**Computed values of density, maximum atomic spin moment, degree of spin polarisation near the Fermi level and formation energy for crystals of three elements**

In the table that follows, 7 crystals of three elements are listed together with their density, maximum atomic spin moment, degree of spin polarisation near the Fermi level and formation energy, as calculated with LDA in the unnamed plane-wave code.

\begin{tabular}{lrrrr}
\hline
crystal & density (g/cm³) & max. spin moment of an atom (μB) & degree of spin polarisation (\%) & formation energy (eV/atom) \\
\hline
ScTiO3 (R-3c) & 4.537 & 0.404 & 36.6 & -3.3936 \\
CdNiO2 (P3m1) & 6.659 & 1.326 & 65.4 & -0.8143 \\
CoCuAg2 (P4/mmm) & 10.528 & 1.631 & 67.6 & 0.3114 \\
MnFe5Co4 (P4/mmm) & 9.026 & 2.571 & 34.8 & 0.0503 \\
Fe5Co4Pt (P4/mmm) & 10.661 & 2.631 & 55.2 & 0.0034 \\
Fe5Co4Pd (P4/mmm) & 9.357 & 2.693 & 60.6 & 0.0358 \\
MnNiS2 (R-3m) & 5.617 & 3.139 & 4.3 & -0.4028 \\
\hline
\end{tabular}

- Of all entries, the formation energy of CoCuAg2 is the highest, with 0.3114 eV/atom. The formation energy of ScTiO3 is the lowest, with -3.3936 eV/atom.
- Crystals with a higher formation energy tend to have a higher density as well.
- The tendency does not hold for MnFe5Co4 and Fe5Co4Pt. Here MnFe5Co4 has the higher formation energy (0.0503 eV/atom, against 0.0034 eV/atom for Fe5Co4Pt), but its density, 9.026 g/cm³, is lower than the 10.661 g/cm³ found for Fe5Co4Pt.
- Averaged over the 4 crystals that contain cobalt, the formation energy amounts to 0.1002 eV/atom. For the rest of the table the corresponding mean is -1.5369 eV/atom.